**Density of states near the Fermi level and mean nearest-neighbour distance of films that contain palladium**

This table lists the density of states near the Fermi level and mean nearest-neighbour distance of 7 films that contain palladium. We calculate all values with PBEsol in VASP 6.6.1.

\begin{tabular}{lrrrr}
\hline
crystal & crystal structure & film & DOS within 0.2 eV of the Fermi level (states/eV per atom) & mean nearest-neighbour distance (Å) \\
\hline
LuPd3(111) & Cu3Au type & 9.3 Å & 0.59 & 2.79 \\
PdRh(10-11) & R-3m & 4.7 Å & 1.90 & 2.59 \\
Ag3Pd(11-20) & P-6m2 & 8.4 Å & 0.45 & 2.73 \\
PdPt(11-20) & R-3m & 5.5 Å & 1.93 & 2.60 \\
Pd2Pt3(100) & C2/m & 4.0 Å & 1.53 & 2.65 \\
LaPd2Sb2(100) & P4/nmm & 9.3 Å & 0.54 & 2.71 \\
PdPt3Ru(100) & – & 8 Å, Ru at the surface & 1.55 & 2.62 \\
\hline
\end{tabular}

PdRh(10-11) shows the smallest mean nearest-neighbour distance (2.59 Å), while LuPd3(111) shows the largest (2.79 Å). Crystals with a higher density of states near the Fermi level mostly have a smaller mean nearest-neighbour distance. Compare LuPd3(111) with Ag3Pd(11-20): LuPd3(111) has a higher density of states near the Fermi level (0.59 states/eV per atom against 0.45 states/eV per atom), and still its mean nearest-neighbour distance is larger (2.79 Å against 2.73 Å).